Listed below are 7 films with (100) faces with their minimum direct gap and ionisation energy. All values were calculated with TM in VASP. Before these calculations, the structures were relaxed with HSE06.

```
crystal          crystal structure    film  minimum direct gap (eV)  ionisation energy (eV)
CdSn4Se5(100)                 I4/m   9.3 Å                    0.991                     4.4
Sn2Te5(100)                   C2/m  11.7 Å                    0.926                     4.7
Mg2ZnCdSe4(100)              I-42m  14.8 Å                    0.893                     6.1
Mg2ZnSe2S(100)              Cmc2_1  18.5 Å                    2.765                     6.1
SrAlGaS4(100)               P4/nbm  11.0 Å                    3.085                     6.4
ScZrTaO6(100)               P4_2nm   4.8 Å                    4.042                     7.7
MgF2(100)                   rutile  13.9 Å                    6.599                     9.6
```

Where the ionisation energy is higher, the minimum direct gap is mostly larger too. An exception is seen with Mg2ZnCdSe4(100) and CdSn4Se5(100): Mg2ZnCdSe4(100) has the higher ionisation energy (6.1 eV against 4.4 eV), yet its minimum direct gap (0.893 eV) is smaller than that of CdSn4Se5(100) (0.991 eV). For the 3 crystals that contain selenium, the mean minimum direct gap is 1.550 eV. For the remaining ones, it is 3.663 eV.